The table below lists the calculated formation energy, density of states near the Fermi level and Fermi velocity of 9 crystals of two elements, obtained with LDA in ABINIT.

```
crystal,structure,formation energy (eV/atom),DOS within 0.2 eV of the Fermi level (states/eV per atom),mean Fermi velocity (×10⁵ m/s)
TaW3,Cmmm,-0.07,0.382,7.9
TaMo3,Cmmm,-0.08,0.473,7.3
CaGa2,R-3m,-0.24,0.484,6.9
AlMo,Cmmm,-0.13,0.564,6.7
TaAl3,P4/mmm,-0.11,0.414,5.9
ZrPd2,I4/mmm,-0.78,0.604,4.2
NiRu3,P-6m2,0.07,0.929,4.2
NbN,zinc blende,-1.06,0.648,3.9
NiRh3,P-6m2,0.08,1.751,2.9
```

Looking down the table, the crystals with a higher density of states near the Fermi level mostly show a lower Fermi velocity. CaGa2 does not fit this tendency: its density of states near the Fermi level is higher than that of TaAl3 (0.484 states/eV per atom against 0.414 states/eV per atom), yet its Fermi velocity is higher (6.9 ×10⁵ m/s against 5.9 ×10⁵ m/s).